Distance to the site's neighbours, maximum gap near the Fermi level and change in volume per atom of point defects in crystals that contain arsenic from calculation

For 8 point defects in crystals that contain arsenic, we calculated the distance to the site's neighbours, maximum gap near the Fermi level and change in volume per atom with r2SCAN, using the unnamed code. The results are given below.

```
crystal      crystal structure                      defect  mean distance to neighbours (Å)  max. gap near the Fermi level (eV)  change in volume (%)
BaNi2As2O8                 R-3  Ge-doped, cell of 52 atoms                           1.7656                               2.432                   0.3
Mg2Si2AsP3                  C2                     16.7% S                           2.4823                               1.233                   1.1
Al3Ga4As5P2                R3m  In-doped, cell of 42 atoms                           2.5861                               1.210                   1.1
Ga5As4P                     Cm  Hg-doped, cell of 30 atoms                           2.5852                               0.913                   1.3
Cd2AsP3                     C2  Ag-doped, cell of 24 atoms                           2.5964                               0.854                  -0.8
GaInAsP                     Cm  Zn-doped, cell of 36 atoms                           2.3882                               0.811                  -1.6
Zn2Ge2As3P                  C2  In-doped, cell of 32 atoms                           2.5738                               0.754                   1.4
AlAs               zinc blende  Nb-doped, cell of 54 atoms                           2.5498                               0.713                   0.7
```

Values of the maximum gap near the Fermi level lie between 0.713 eV, for Nb-doped AlAs, and 2.432 eV, for Ge-doped BaNi2As2O8. Ordering the crystals by maximum gap near the Fermi level does not produce a recognizable trend in the distance to the site's neighbours.